Point defects in crystals that contain aluminium and their defect formation energy, outward shift of the neighbours and maximum shift of a host atom

The following table contains calculated defect formation energy, outward shift of the neighbours and maximum shift of a host atom for 11 point defects in crystals that contain aluminium. All calculations used PET-MAD-S 1.6 and were run in UPET.

| crystal | crystal structure | defect | defect formation energy (eV) | mean outward shift of neighbours (Å) | max. shift of a host atom (Å) |
|---|---|---|---|---|---|
| AlGaInAs3 | Pmm2 | In vacancy (site 1 of 2), cell of 23 atoms | 3.808 | −0.215 | 0.2 |
| Ba2AlSb | Amm2 | Ba vacancy (next to 4 Al, 8 Ba and 3 Sb), cell of 31 atoms | 2.205 | −0.005 | 0.2 |
| AlGaPN | Pmm2 | Ga-on-P antisite, cell of 32 atoms | 1.931 | 0.100 | 0.4 |
| AlGa3As2N2 | Cmm2 | Ga vacancy (site 2 of 2), cell of 31 atoms | 1.401 | 0.331 | 0.5 |
| Al3CuPt | P3m1 | Al-on-Cu antisite, cell of 30 atoms | 1.222 | 0.063 | 0.1 |
| AlCu | WC type | Cu vacancy, cell of 35 atoms | 0.792 | −0.011 | 0.1 |
| MgAl3 | Cmmm | Mg vacancy, cell of 31 atoms | 0.694 | −0.070 | 0.2 |
| Al3Cu2Ir | Cmmm | Cu-on-Al antisite (8-fold site), cell of 24 atoms | 0.693 | 0.022 | 0.1 |
| ZrAl2 | P6_3/mmc | Al-on-Zr antisite, cell of 36 atoms | 0.173 | 0.007 | 0.1 |
| Sc2ZnAl | Heusler | Zn-on-Al antisite, cell of 32 atoms | 0.153 | −0.027 | 0.0 |
| Al5GaSb6 | Pm | Ga-on-Al antisite (site 3 of 5), cell of 24 atoms | 0.060 | −0.001 | 0.0 |

The defect formation energy ranges from 0.060 eV for the Ga-on-Al antisite in Al5GaSb6 to 3.808 eV for the In vacancy in AlGaInAs3. As a rule, though not in every case, the maximum shift of a host atom is larger for crystals whose defect formation energy is higher. The In vacancy in AlGaInAs3 and the Ga vacancy in AlGa3As2N2 depart from this trend: the In vacancy in AlGaInAs3 has the higher defect formation energy (3.808 eV against 1.401 eV), yet its maximum shift of a host atom is smaller (0.2 Å against 0.5 Å). Only neutral defects were treated, with the pure elements taken as the source and sink of exchanged atoms.